## Table of elastic constant C11, formation energy, net spin moment per atom and elastic constant C33, crystals of three elements

This table holds calculated elastic constant C11, formation energy, net spin moment per atom and elastic constant C33 for 7 crystals of three elements. The method was PBEsol, and the program was the unnamed code.

| crystal | structure | C11 (GPa) | formation energy (eV/atom) | net moment per atom (μB) | C33 (GPa) |
|---|---|---|---|---|---|
| GaFe6Ge2 | P-62m | 255.93 | -0.084 | 1.351 | 171 |
| ThMn2Ge2 | I4/mmm | 201.60 | -0.492 | 0.755 | 200 |
| VAlN2 | P-4m2 | 249.96 | -0.972 | 0.404 | 243 |
| Ce2GdO3 | P-3m1 | 272.45 | -2.951 | 1.113 | 247 |
| CdCoO2 | R-3m | 200.01 | -0.727 | 0.757 | 250 |
| FeNi6Pt | P4/mmm | 319.87 | -0.065 | 0.865 | 321 |
| Fe5Ni4Pt | P4/mmm | 420.37 | -0.052 | 1.606 | 321 |

Of all entries, Fe5Ni4Pt shows the highest elastic constant C11, 420.37 GPa. At the other end is CdCoO2, with 200.01 GPa. A higher elastic constant C11 usually goes with a larger net spin moment per atom in this table. VAlN2 goes against this. Its elastic constant C11 is higher than that of CdCoO2 (249.96 GPa against 200.01 GPa). Yet its net spin moment per atom is smaller (0.404 μB against 0.757 μB). Mean elastic constant C11: 332.06 GPa for the 3 crystals that contain iron, 231.00 GPa for the others.